### Table: density and volume per atom of crystals that contain scandium

The following table covers 14 crystals that contain scandium. It shows their calculated density and volume per atom, obtained with PBE in the unnamed plane-wave code. One column needs no calculation at all. The mean atomic mass comes straight from the chemical formula.

| crystal | structure | mean atomic mass (u) | density (g/cm³) | volume per atom (Å³) |
|---|---|---|---|---|
| YSc2 | P6/mmm | 59.6 | 3.649 | 27.1 |
| LaScF2 | P6/mmm | 55.5 | 3.591 | 25.6 |
| ScGa2As3 | Cmc2_1 | 68.2 | 4.453 | 25.4 |
| NaSc7 | Fm-3m | 42.2 | 2.780 | 25.2 |
| NaScSe2 | P4/nmm | 56.5 | 3.982 | 23.5 |
| Sc5Al | P-62m | 42.0 | 3.049 | 22.9 |
| Sc2AlP3 | P4mm | 35.0 | 2.584 | 22.5 |
| Sc3B2Sb | P-6m2 | 46.4 | 3.655 | 21.1 |
| ScGa5S | R-3m | 60.8 | 4.972 | 20.3 |
| Sc3B2P | P4/mmm | 31.2 | 2.748 | 18.9 |
| Sc3BP2 | P-3m1 | 34.6 | 3.284 | 17.5 |
| ScHf2O2 | P4mm | 86.8 | 8.379 | 17.2 |
| Sc3H2 | Cmmm | 27.4 | 3.115 | 14.6 |
| Sc2B3 | P3m1 | 24.5 | 2.917 | 13.9 |

The highest density in this set belongs to ScHf2O2, and the lowest density belongs to Sc2AlP3. Their values are 8.379 g/cm³ and 2.584 g/cm³. On the whole, a higher mean atomic mass goes with a higher density in this table. A few crystals may not follow this.

Not every pair fits. Compare NaSc7 (mean atomic mass 42.2 u, density 2.780 g/cm³) with Sc3BP2 (mean atomic mass 34.6 u, density 3.284 g/cm³). The mean atomic mass is higher for NaSc7, and yet the density is lower. The heavier atoms of NaSc7 would, on their own, raise its density. Its volume per atom, however, is 25.2 Å³, while that of Sc3BP2 is 17.5 Å³. Density is mass divided by volume, so the larger volume makes NaSc7 the less dense of the two.